# Calculated density of states near the Fermi level, work function, net spin moment per atom and mean nearest-neighbour distance of films that contain vanadium

For 6 films that contain vanadium, the density of states near the Fermi level, work function, net spin moment per atom and mean nearest-neighbour distance were calculated with PBE, using SIESTA 5.4.2. The results are given in the following table.

```
crystal         crystal structure                     film  DOS within 0.2 eV of the Fermi level (states/eV per atom)  work function (eV)  net moment per atom (μB)  mean nearest-neighbour distance (Å)
Ti2V3Fe5(110)                   –  10 Å, Ti at the surface                                                       0.86                 3.8                      0.14                                2.414
VNi4Si2Ge(100)                  –    9 Å, V at the surface                                                       0.70                 3.9                      0.25                                2.344
VO2(001)                 P4_2/mnm                    4.3 Å                                                       0.35                 4.8                      0.11                                1.814
VPt3(100)                  I4/mmm                    3.8 Å                                                       1.18                 5.1                      0.24                                2.564
V2SeO3(100)                     –   9 Å, Se at the surface                                                       0.46                 5.3                      0.36                                1.951
V2SO3(100)                      –    9 Å, S at the surface                                                       0.37                 5.9                      0.33                                1.922
```

Crystals with a larger net spin moment per atom generally also had a larger work function. An exception to this tendency was Ti2V3Fe5(110): its net spin moment per atom was larger than that of VO2(001) (0.14 μB against 0.11 μB), yet its work function was smaller (3.8 eV against 4.8 eV).